## Density, formation energy and volume per atom of crystals that contain selenium

rVV10 calculations in VASP 6.6.1 gave the density, formation energy and volume per atom listed here for 12 crystals that contain selenium. Unlike the other columns, the mean atomic mass is taken from the formula.

| crystal | structure | mean atomic mass (u) | density (g/cm³) | formation energy (eV/atom) | volume per atom (Å³) |
|---|---|---|---|---|---|
| ZrTeSe | P6_3mc | 99.3 | 5.65 | -0.95 | 29.184 |
| V3Se2S4 | P-3m1 | 48.8 | 4.32 | -0.86 | 18.769 |
| TiSnSe2S2 | P3m1 | 64.8 | 4.61 | -0.78 | 23.354 |
| NbFeSe2S2 | P-6m2 | 61.8 | 5.19 | -0.67 | 19.757 |
| TaMoTeSe3 | P3m1 | 106.9 | 7.56 | -0.54 | 23.489 |
| Cd4TeSeS2 | P4mm | 90.0 | 5.86 | -0.46 | 25.515 |
| Ga2TeSe | Pm | 86.5 | 4.99 | -0.43 | 28.784 |
| Cd4Te2SeS | Pmm2 | 102.0 | 6.24 | -0.36 | 27.119 |
| Ge2SeS | Pmn2_1 | 64.1 | 4.52 | -0.34 | 23.563 |
| SnTeSe | P1 | 108.4 | 6.06 | -0.19 | 29.708 |
| ReSnSe2S2 | P-3m1 | 87.8 | 6.47 | -0.19 | 22.544 |
| Se2C | rutile | 56.7 | 3.19 | 0.70 | 29.516 |

TaMoTeSe3 tops the table in density with 7.56 g/cm³, while Se2C is at the bottom with 3.19 g/cm³. Where the mean atomic mass is higher, the density is usually higher too. Not all crystals follow this. ZrTeSe has a higher mean atomic mass than ReSnSe2S2 (99.3 u against 87.8 u) but a lower density (5.65 g/cm³ against 6.47 g/cm³). More room per atom (29.184 Å³ for ZrTeSe, 22.544 Å³ for ReSnSe2S2) explains why ZrTeSe is less dense than ReSnSe2S2 even though its atoms are heavier on average.